For 11 oxygen interstitials, the defect formation energy and maximum gap near the Fermi level were calculated in Quantum ESPRESSO 7.5 at the PBEsol level and are listed in the table.

| crystal | crystal structure | defect | defect formation energy (eV) | max. gap near the Fermi level (eV) |
|---|---|---|---|---|
| CsAuCl3 | I4/mmm | O interstitial, cell of 31 atoms | 1.0 | 1.0 |
| Si4Ge | C2 | O interstitial, cell of 31 atoms | −2.7 | 0.6 |
| BaNa4S2Br2 | P4/mmm | O interstitial, cell of 37 atoms | −1.1 | 2.1 |
| SiGeO4 | C222_1 | O interstitial, cell of 25 atoms | 1.8 | 3.5 |
| Si | diamond | O interstitial, cell of 33 atoms | −2.6 | 0.4 |
| Si2GeN4 | P2_1/m | O interstitial, cell of 29 atoms | 1.2 | 3.4 |
| Ge3N4 | P31c | O interstitial, cell of 29 atoms | 1.1 | 2.3 |
| ZrHfTiGeO8 | I-4 | O interstitial, cell of 25 atoms | 2.1 | 3.1 |
| BaTiO3 | Pm | O interstitial, cell of 31 atoms | 1.7 | 1.9 |
| GaN | wurtzite | O interstitial, cell of 37 atoms | 1.8 | 1.8 |
| MgO | rock salt | O interstitial, cell of 55 atoms | 8.2 | 4.1 |

Of all entries, the O interstitial in MgO reaches the largest maximum gap near the Fermi level with 4.1 eV, while the O interstitial in Si stays at 0.4 eV, the smallest value listed. There is a general tendency for the maximum gap near the Fermi level to be larger in crystals where the defect formation energy is higher. An exception appears with the O interstitial in GaN, whose defect formation energy of 1.8 eV exceeds that of the O interstitial in Ge3N4 (1.1 eV). Its maximum gap near the Fermi level, 1.8 eV, is nevertheless smaller than that of the O interstitial in Ge3N4, 2.3 eV. The 4 crystals that contain oxygen have a mean maximum gap near the Fermi level of 3.1 eV, the others one of 1.7 eV. The defects are neutral, and their energies are for atoms exchanged with the pure elements.